For 12 films that contain tin, the mean nearest-neighbour distance and work function are given in the following table. The values were obtained from calculations with rev-vdW-DF2 in CP2K 2026.2.

```
crystal          crystal structure                     film  mean nearest-neighbour distance (Å)  work function (eV)
AlSn2P3(100)                     –  12 Å, Al at the surface                                 2.49                 5.0
SnP(100)                         –  12 Å, Sn at the surface                                 2.63                 4.8
PdSn(001)                     Pnma                   12.6 Å                                 2.72                 4.4
AuSn4(001)                       –  10 Å, Sn at the surface                                 2.83                 4.3
Sn2TeSe(001)                     –  12 Å, Te at the surface                                 2.94                 3.9
GeSn2P3(100)                     –  12 Å, Ge at the surface                                 2.54                 5.3
Ga4Au3Sn8(001)                   –  10 Å, Ga at the surface                                 2.71                 4.2
InSn2P3(100)                     –  12 Å, In at the surface                                 2.64                 4.8
KSnAs(10-10)                P6_3mc                   10.7 Å                                 2.92                 3.2
CuAgAu2Sn2(001)               Immm                    6.8 Å                                 2.82                 4.5
Au3Sn8Sb4(001)                   –  10 Å, Sb at the surface                                 2.85                 4.4
Au3Sn8Bi4(001)                   –  10 Å, Bi at the surface                                 2.86                 4.0
```

It can be seen that work function and mean nearest-neighbour distance mostly run in opposite directions: the crystals with a larger work function usually have a smaller mean nearest-neighbour distance. An exception to this tendency is formed by Au3Sn8Sb4(001) and Ga4Au3Sn8(001). The work function of Au3Sn8Sb4(001) is larger (4.4 eV against 4.2 eV), yet its mean nearest-neighbour distance (2.85 Å) is larger than that of Ga4Au3Sn8(001) (2.71 Å). The mean nearest-neighbour distance ranges from 2.49 Å for AlSn2P3(100) to 2.94 Å for Sn2TeSe(001).